## Calculated ionisation energy, band gap and electron affinity of sheets that contain indium

The table lists the ionisation energy, band gap and electron affinity of 6 sheets that contain indium. All values were calculated with LDA in ABINIT 10.8.3. Before these calculations, each structure had been relaxed with PBE.

```
crystal  ionisation energy (eV)  band gap (eV)  electron affinity (eV)
InS                       6.539          1.490                   5.048
InSe                      6.168          1.237                   4.930
InTe                      5.651          1.197                   4.454
InI                       5.175          2.044                   3.131
InBr                      5.335          2.287                   3.047
InCl                      5.503          2.646                   2.857
```

A larger band gap usually goes with a smaller electron affinity here. This is a tendency, not a strict rule. InS and InTe do not fit the tendency. The band gap is 1.490 eV for InS and 1.197 eV for InTe. The electron affinity is 5.048 eV for InS and 4.454 eV for InTe, so the electron affinity of InS is larger. InCl has the largest band gap in the table, at 2.646 eV. InTe has the smallest, at 1.197 eV.